For 7 point defects in crystals that contain sulfur I computed the maximum atomic spin moment and density of states near the Fermi level using r2SCAN+rVV10 as implemented in the unnamed plane-wave code. The values are collected below. The geometries come from an earlier relaxation with PBE+D3(BJ).

| crystal | crystal structure | defect | max. spin moment of an atom (μB) | DOS within 0.4 eV of the Fermi level (states/eV per atom) |
|---|---|---|---|---|
| VWSeS3 | P3m1 | Cr-doped, cell of 24 atoms | 1.74 | 0.22 |
| TaMo3S8 | P-6m2 | Fe-doped, cell of 36 atoms | 1.62 | 0.24 |
| VSeS | P-6m2 | Se vacancy (site 2 of 2), cell of 35 atoms | 1.59 | 0.28 |
| ScVSe2S2 | P3m1 | S vacancy (next to 3 Sc), cell of 23 atoms | 0.97 | 0.29 |
| V2TeSeS2 | P3m1 | V vacancy (next to 6 S), cell of 35 atoms | 0.96 | 0.31 |
| VWSe2S2 | P3m1 | Se-on-W antisite, cell of 24 atoms | 0.86 | 0.34 |
| VWS4 | Amm2 | V-on-W antisite, −3% biaxial strain in the (10-10) plane, cell of 24 atoms | 0.82 | 0.28 |

The largest maximum atomic spin moment here belongs to Cr-doped VWSeS3, at 1.74 μB. At the other end is the V-on-W antisite in VWS4, with 0.82 μB. Where the maximum atomic spin moment is larger, the density of states near the Fermi level tends to be lower, with some exceptions. The V vacancy in V2TeSeS2 does not fit this: its maximum atomic spin moment is larger than that of the V-on-W antisite in VWS4 (0.96 μB against 0.82 μB), yet its density of states near the Fermi level is higher (0.31 states/eV per atom against 0.28 states/eV per atom).